Ionisation energy, surface energy and band gap for a set of films that contain oxygen

The table below lists the ionisation energy, surface energy and band gap of 10 films that contain oxygen, calculated with r2SCAN in VASP.

\begin{tabular}{lrrrrr}
\hline
crystal & crystal structure & film & ionisation energy (eV) & surface energy (J/m²) & band gap (eV) \\
\hline
HfSiO4(110) & I4\_1/amd & 9.3 Å & 8.240 & 1.53 & 5.101 \\
SrWO4(001) & I4\_1/a & 8.9 Å & 7.562 & 0.54 & 4.822 \\
ScAlO3(11-20) & R3c & 10.1 Å & 6.921 & 1.71 & 4.428 \\
Si2N2O(110) & Cmc2\_1 & 4.7 Å & 7.003 & 2.01 & 3.956 \\
MgTiO3(001) & C2/m & 12.7 Å & 6.839 & 0.71 & 3.358 \\
LaLuO3(11-20) & P3m1 & 3.7 Å & 4.665 & 1.06 & 3.346 \\
Mg5ZnO6(010) & Cmmm & 19.0 Å & 4.418 & 1.08 & 3.008 \\
Bi2O3(010) & P2\_1/c & 8.1 Å & 5.278 & 0.30 & 2.961 \\
TaNbO5(010) & P2\_1/m & 7.7 Å & 6.786 & 0.75 & 2.902 \\
Nb2O5(010) & Pmmn & 13.0 Å & 6.079 & 0.79 & 1.720 \\
\hline
\end{tabular}

The highest ionisation energy in the table belongs to HfSiO4(110), at 8.240 eV. The lowest belongs to Mg5ZnO6(010), at 4.418 eV. On the whole, the ionisation energy is higher where the band gap is larger, though the tendency is not strict.

LaLuO3(11-20) and TaNbO5(010) run against this tendency. LaLuO3(11-20) has the larger band gap of the two (3.346 eV against 2.902 eV), yet its ionisation energy is lower (4.665 eV against 6.786 eV). Although the band gap is almost identical for MgTiO3(001) and LaLuO3(11-20), at 3.358 eV and 3.346 eV, their ionisation energy differs markedly: 6.839 eV against 4.665 eV.